**Computed values of formation energy and density of states near the Fermi level for crystals that contain iridium**

Listed below are 9 crystals that contain iridium with their formation energy and density of states near the Fermi level, as computed with r2SCAN in VASP 6.6.1. The column of mean atomic mass depends only on the formula of each crystal, not on the calculations.

| crystal | formation energy (eV/atom) | DOS within 0.2 eV of the Fermi level (states/eV per atom) | mean atomic mass (u) |
|---|---|---|---|
| Al2CuIr (Cmme) | -0.740 | 0.1 | 77.43 |
| Ir3Te5Se (Cm) | -0.371 | 0.2 | 143.74 |
| NiIrSn4 (P4/mmm) | -0.227 | 0.3 | 120.96 |
| Al4Ni2PtIr (Pmm2) | -0.848 | 0.3 | 76.58 |
| Ir3RuSi3Ge (R3) | -0.445 | 0.5 | 104.33 |
| NbAl2Ir (I-4m2) | -0.536 | 0.6 | 84.77 |
| AlCoCuIr (P3m1) | -0.072 | 0.7 | 85.42 |
| Ir7Sb (Fm-3m) | 0.064 | 0.8 | 183.41 |
| RhIr (Pmmm) | -0.013 | 1.1 | 147.56 |

In general, the formation energy is higher where the density of states near the Fermi level is higher. Contrary to this tendency, the formation energy of NbAl2Ir (-0.536 eV/atom) is lower than that of NiIrSn4 (-0.227 eV/atom), even though the density of states near the Fermi level of NbAl2Ir (0.6 states/eV per atom) is higher than that of NiIrSn4 (0.3 states/eV per atom). The density of states near the Fermi level ranges from 0.1 states/eV per atom for Al2CuIr to 1.1 states/eV per atom for RhIr.